## Values of effective electron mass and lattice parameter b for crystals of space group Immm

The table lists the effective electron mass and lattice parameter b of 6 crystals of space group Immm, calculated with PBE+D3(BJ) in SIESTA. Unlike the other columns, the mean atomic mass is fixed by the formula alone.

| crystal | mean atomic mass (u) | electron mass (mₑ) | b (Å) |
|---|---|---|---|
| Mg3Zn2O5 | 28.37 | 0.290 | 4.2492 |
| Cs2CdClF3 | 67.24 | 0.508 | 5.1099 |
| Ca2BeF6 | 22.57 | 0.588 | 5.2024 |
| Ca2MgF6 | 24.27 | 0.539 | 5.3419 |
| Ca2ZnF6 | 28.84 | 0.609 | 5.3508 |
| CaMg3H8 | 10.09 | 0.669 | 6.3178 |

In the table, the largest lattice parameter b belongs to CaMg3H8 (6.3178 Å) and the smallest lattice parameter b to Mg3Zn2O5 (4.2492 Å). Where the effective electron mass is larger, the lattice parameter b is mostly larger too. A counterexample is Ca2BeF6, whose effective electron mass of 0.588 mₑ is larger than the 0.539 mₑ of Ca2MgF6, while its lattice parameter b, 5.2024 Å, is smaller than the 5.3419 Å found for Ca2MgF6.